### Crystals of space group C2/m: Poisson's ratio, minimum optical phonon frequency and bulk modulus

These 12 crystals of space group C2/m are listed with their Poisson's ratio, minimum optical phonon frequency and bulk modulus, which we calculated with PET-OMat-S in UPET.

```
crystal        Poisson's ratio  min. optical phonon at Γ (cm⁻¹)  bulk modulus (GPa)
Ru2PbAs2H2O10            0.317                            42.29               86.20
Sr2CaMgCu4As4            0.258                            63.69               62.18
ZrNb4N5                  0.324                            90.96              265.57
Sc2GaIn2N5               0.252                            93.32              173.17
Ti2W5                    0.346                           109.04              222.11
Fe2NiPt                  0.299                           115.31              167.08
TaCo5                    0.295                           124.39              188.46
NbW4                     0.317                           127.57              269.00
Hf2TiMoC4                0.219                           129.28              260.96
Ti2Ta3C5                 0.237                           136.50              286.58
FeReB8                   0.216                           174.17              268.53
HfTi3C4                  0.235                           186.90              241.35
```

Looking at minimum optical phonon frequency, the range runs from 42.29 cm⁻¹ for Ru2PbAs2H2O10 up to 186.90 cm⁻¹ for HfTi3C4. On the whole, the crystals with a higher minimum optical phonon frequency are also the ones with a higher bulk modulus.

Compare TaCo5 and ZrNb4N5. The minimum optical phonon frequency of TaCo5 is higher (124.39 cm⁻¹ against 90.96 cm⁻¹), but its bulk modulus is lower (188.46 GPa against 265.57 GPa). The same thing happens with HfTi3C4 and NbW4. HfTi3C4 has the higher minimum optical phonon frequency of the two, 186.90 cm⁻¹ compared with 127.57 cm⁻¹, and still its bulk modulus of 241.35 GPa is lower than that of NbW4, which is 269.00 GPa. Split the table: the 3 crystals that contain carbon average 150.89 cm⁻¹ in minimum optical phonon frequency, the remaining ones 104.53 cm⁻¹.